Results for crystals of space group I4/mmm: maximum zone-centre phonon frequency without LO shift, volume per atom and density of states near the Fermi level

The table below lists the maximum zone-centre phonon frequency without LO shift, volume per atom and density of states near the Fermi level of 6 crystals of space group I4/mmm, calculated with rVV10 in the unnamed code. The mean atomic mass is not a result of the calculations. It follows directly from the chemical formula.

| crystal | max. phonon at Γ, no LO shift (cm⁻¹) | volume per atom (Å³) | mean atomic mass (u) | DOS within 0.2 eV of the Fermi level (states/eV per atom) |
|---|---|---|---|---|
| Ti2CO2 | 711.02 | 12.865 | 28 | 0.14 |
| Ti2CS2 | 544.81 | 17.940 | 34 | 0.36 |
| Ti2Se2C | 511.86 | 19.814 | 53 | 0.57 |
| Ti2Te2C | 528.78 | 23.033 | 73 | 0.93 |
| Ta5Te2 | 173.32 | 21.944 | 166 | 0.68 |
| Tl4BiSb3 | 83.10 | 31.506 | 174 | 0.55 |

At the top of the range for density of states near the Fermi level is Ti2Te2C, with 0.93 states/eV per atom. At the bottom is Ti2CO2, with 0.14 states/eV per atom. The volume per atom and the density of states near the Fermi level broadly move together. A crystal with a larger volume per atom will usually have a higher density of states near the Fermi level, though not always. Compare Tl4BiSb3 with Ta5Te2: Tl4BiSb3 has the larger volume per atom (31.506 Å³ against 21.944 Å³) but the lower density of states near the Fermi level (0.55 states/eV per atom against 0.68 states/eV per atom).